Crystals that contain tellurium, calculated density and mean nearest-neighbour distance

The 8 crystals that contain tellurium in the table come with their density and mean nearest-neighbour distance. These are WC results from SIESTA. The column for mean atomic mass comes from the formula alone.

```
crystal,structure,density (g/cm³),mean nearest-neighbour distance (Å),mean atomic mass (u)
RbTlTe2,P6_3/mmc,6.156,3.2245,136.26
HgPb2Te3,P-3m1,8.763,3.1267,166.30
GaTlTe2,I4/mcm,7.315,2.8618,132.33
CdHg2Te3,P3m1,7.021,2.8390,149.40
PdTe2,CdI2 type,8.170,2.7269,120.54
Cd3Te2Se,Imm2,5.755,2.7022,111.90
FeTe2,Pnnm,8.161,2.5437,103.68
MoTeS,F-43m,6.456,2.5216,85.20
```

Of all entries, RbTlTe2 has the largest mean nearest-neighbour distance, 3.2245 Å. MoTeS has the smallest one, 2.5216 Å. In this table, mean atomic mass and mean nearest-neighbour distance tend to rise together. Compare HgPb2Te3 (mean atomic mass 166.30 u, mean nearest-neighbour distance 3.1267 Å) with RbTlTe2 (mean atomic mass 136.26 u, mean nearest-neighbour distance 3.2245 Å). Here the crystal with the higher mean atomic mass has the smaller mean nearest-neighbour distance.